This table brings together the formation energy, volume per atom and density of 13 crystals of space group Amm2 that contain silicon. The numbers come from calculations with r2SCAN in VASP. Mean atomic masses are included for reference. They come from the formulas, not from the calculations.

| crystal | formation energy (eV/atom) | volume per atom (Å³) | density (g/cm³) | mean atomic mass (u) |
|---|---|---|---|---|
| GeSiO3 | -2.0182 | 11.49 | 4.298 | 29.7 |
| MgSiSb2O8 | -1.7662 | 12.47 | 4.702 | 35.3 |
| Zr3Ru2MoSi3 | -0.9266 | 16.10 | 7.519 | 72.9 |
| Zr2Ru3MoSi3 | -0.7923 | 15.20 | 8.082 | 74.0 |
| CaLaAuSi3 | -0.7296 | 22.03 | 5.782 | 76.7 |
| SrLaAuSi3 | -0.7283 | 23.07 | 6.092 | 84.6 |
| BaLaAuSi3 | -0.6817 | 24.38 | 6.328 | 92.9 |
| Ni3Pd2RuSi3 | -0.5632 | 12.30 | 8.615 | 63.8 |
| Zr2VW3Si3 | -0.4295 | 15.87 | 10.104 | 96.6 |
| VMoSi3Ge | -0.3160 | 13.45 | 6.252 | 50.6 |
| ZrTiTa2Si2 | -0.2348 | 16.91 | 9.118 | 92.9 |
| TiNiSi4 | -0.1386 | 13.24 | 4.577 | 36.5 |
| ZrSi3C4 | -0.1185 | 11.84 | 3.918 | 27.9 |

There is a general tendency for a larger volume per atom to come with a higher mean atomic mass, with some exceptions. An exception to this trend shows up with Zr2VW3Si3 and CaLaAuSi3. Although Zr2VW3Si3 has the higher mean atomic mass of the two (96.6 u against 76.7 u), its volume per atom is smaller, at 15.87 Å³ against 22.03 Å³. In the series CaLaAuSi3 22.03 Å³, SrLaAuSi3 23.07 Å³, BaLaAuSi3 24.38 Å³, only one element changes, moving down its group, and the volume per atom rises at every step. Of all the crystals, 3 contain gold. Their mean volume per atom is 23.16 Å³, against 13.89 Å³ for the remaining ones.